The values below are minimum direct gaps of 9 crystals of space group I4_1/amd that contain oxygen, computed with HSE06@PBE as implemented in GPAW 26.7.0. A prior relaxation with PBEsol provided the crystal structures for these calculations. Mean atomic masses are taken from the formulas, while all other values are calculated.

| crystal | minimum direct gap (eV) | mean atomic mass (u) |
|---|---|---|
| SnO2 | 3.7 | 50.24 |
| LiInO2 | 4.1 | 38.44 |
| InPO4 | 5.1 | 34.96 |
| LiGaO2 | 5.4 | 27.17 |
| TaBO4 | 5.7 | 42.63 |
| TaGaO4 | 5.7 | 52.44 |
| ZrO2 | 6.1 | 41.07 |
| HfO2 | 6.6 | 70.16 |
| LiAlO2 | 8.2 | 16.48 |

Of all entries, LiAlO2 has the largest minimum direct gap, 8.2 eV, and SnO2 the smallest, 3.7 eV. The data give no sign of a clear connection between mean atomic mass and minimum direct gap. In the series LiAlO2 8.2 eV, LiGaO2 5.4 eV, LiInO2 4.1 eV, one element moves down its group, and the minimum direct gap falls at each step.